The table below lists the maximum zone-centre phonon frequency without LO shift and c-axis lattice thermal conductivity at 300 K of 8 crystals that contain indium, all calculated with PBEsol in the unnamed plane-wave code. It should be kept in mind that some of these crystals exist only on paper, and calculations like these cannot show whether they can be made.

```
crystal              max. phonon at Γ, no LO shift (cm⁻¹)  c-axis lattice thermal conductivity at 300 K (W/(m K))
GaIn6Sb7 (R3m)                                        203                                                       8
In2SbAs (I-42d)                                       211                                                      11
Ga5InSb6 (P3m1)                                       216                                                       8
GaIn2As3 (I-4m2)                                      241                                                      13
AlIn2Sb3 (P3m1)                                       306                                                       9
AlGa2In2As5 (I-4m2)                                   358                                                      11
Al2GaInP4 (P3m1)                                      440                                                      19
InGaZnO4 (R3m)                                        626                                                      16
```

The highest maximum zone-centre phonon frequency without LO shift in the table belongs to InGaZnO4 (626 cm⁻¹), and the lowest to GaIn6Sb7 (203 cm⁻¹). On the whole, the c-axis lattice thermal conductivity at 300 K follows the maximum zone-centre phonon frequency without LO shift: where the maximum zone-centre phonon frequency without LO shift is higher, the c-axis lattice thermal conductivity at 300 K tends to be higher too. The tendency does not hold for AlIn2Sb3 and In2SbAs. Although the maximum zone-centre phonon frequency without LO shift of AlIn2Sb3 is higher (306 cm⁻¹ against 211 cm⁻¹), its c-axis lattice thermal conductivity at 300 K is lower than that of In2SbAs (9 W/(m K) against 11 W/(m K)). Splitting the table helps here: the 4 crystals that contain antimony reach a mean maximum zone-centre phonon frequency without LO shift of 234 cm⁻¹, and the remaining ones 416 cm⁻¹.